## Comparing ionisation energy and minimum direct gap in films that contain indium

Each row is one of 17 films that contain indium, with its ionisation energy and minimum direct gap as calculated with r2SCAN+rVV10 in VASP. One thing to keep in mind is that the structures were relaxed beforehand with a different method, PBEsol.

```
crystal            crystal structure                     film  ionisation energy (eV)  minimum direct gap (eV)
GaInN2(11-20)                   P3m1                   10.1 Å                   5.581                     1.01
CsInSe3(100)                  P2_1/c                    8.0 Å                   4.929                     2.20
InSb(110)                zinc blende                    6.9 Å                   4.766                     1.03
AlGaInAs3(11-20)                P3m1                    6.2 Å                   5.340                     0.82
AlGaInN3(010)                     Cm                   14.7 Å                   5.428                     1.60
In2IBr(010)                     Amm2                    9.3 Å                   5.054                     1.57
GaInSe2(100)                  Pmn2_1                    9.9 Å                   5.774                     1.19
AlIn2Sb2As(11-20)               P3m1                   11.1 Å                   5.014                     1.03
InP(110)                 zinc blende                   16.6 Å                   5.431                     1.40
InN(10-10)                  wurtzite                    9.2 Å                   5.267                     0.46
In2SbAs(110)                       –   9 Å, As at the surface                   4.940                     0.89
In4N3Cl3(010)                     Cm                    7.6 Å                   5.656                     0.45
In2SbP(11-20)                   P3m1                    4.4 Å                   5.441                     1.80
Sc4InN5(001)                    I4/m                    4.5 Å                   4.042                     1.88
GaInSb2(11-20)                  P3m1                    4.5 Å                   5.256                     1.47
In5P3N2(110)                       –   10 Å, N at the surface                   4.912                     0.23
In5Sb2P3(110)                      –  10 Å, Sb at the surface                   4.447                     0.75
```

If we look down the ionisation energy column, GaInSe2(100) has the highest ionisation energy, 5.774 eV, while Sc4InN5(001) has the lowest ionisation energy, 4.042 eV. Knowing the minimum direct gap of one of these crystals wouldn't let us guess its ionisation energy with any confidence. Averaging the ionisation energy over the 5 crystals that contain gallium gives 5.476 eV. Over the others it gives 4.992 eV.